For 9 crystals that contain arsenic we ran HSE06 calculations in VASP 6.6.1. The table shows the resulting minimum direct gaps. The crystal structures had been relaxed with PBEsol before these calculations. The mean atomic mass column is not computed by the method. It is fixed by the formula of each crystal.

```
crystal          structure  minimum direct gap (eV)  mean atomic mass (u)
RbAsF6                 R-3                    7.691                  34.3
Al5As4P              I-4m2                    2.284                  46.6
AlGa3As3P               Pm                    1.943                  61.5
LiZnAs        half-Heusler                    1.660                  49.1
Al2GaInSbAs3          P2_1                    1.421                  73.1
B3BiSbAs              P3m1                    1.253                  73.0
AlB2As3               P3m1                    0.835                  45.6
GaSbAs2                 Pm                    0.609                  85.3
In4SbAs3             P-43m                    0.271                 100.7
```

The minimum direct gap ranges from 0.271 eV for In4SbAs3 up to 7.691 eV for RbAsF6. If you compare pairs of crystals, the one with the higher mean atomic mass mostly has the smaller minimum direct gap. Not every pair follows this. For AlGa3As3P the mean atomic mass is 61.5 u and the minimum direct gap is 1.943 eV. For AlB2As3 they are 45.6 u and 0.835 eV. So the higher mean atomic mass here comes with the larger minimum direct gap. The 4 crystals that contain antimony have a mean minimum direct gap of 0.888 eV. For the others the mean is 2.883 eV.